## Density and effective electron mass for a set of crystals that contain zirconium

The table below lists the density and effective electron mass of 7 crystals that contain zirconium, as calculated with r2SCAN+rVV10 in VASP 6.6.1. Unlike the other columns, the mean atomic mass is obtained from the formula alone and was not calculated.

| crystal | structure | density (g/cm³) | electron mass (mₑ) | mean atomic mass (u) |
|---|---|---|---|---|
| ZrHfS4 | P3m1 | 4.8 | 0.715 | 66.33 |
| SrZr2PbO6 | P4/mmm | 6.7 | 0.817 | 57.33 |
| Zr3N4 | I-43d | 5.0 | 0.598 | 47.10 |
| ZrHfTi2O8 | P422 | 6.6 | 3.228 | 41.12 |
| ZrO2 | fluorite | 6.2 | 0.843 | 41.07 |
| SrCaZr2O6 | P4/mmm | 4.8 | 0.513 | 40.61 |
| MgZrGe2O5 | P3m1 | 4.2 | 0.674 | 37.86 |

The effective electron mass ranges from 0.513 mₑ for SrCaZr2O6 to 3.228 mₑ for ZrHfTi2O8. If the crystals are compared pairwise, the one with the larger effective electron mass mostly also has the higher density. If ZrHfS4 is compared with Zr3N4, the tendency is seen to be reversed. The effective electron mass of ZrHfS4 (0.715 mₑ) is larger than that of Zr3N4 (0.598 mₑ), whereas its density (4.8 g/cm³) is lower than that of Zr3N4 (5.0 g/cm³).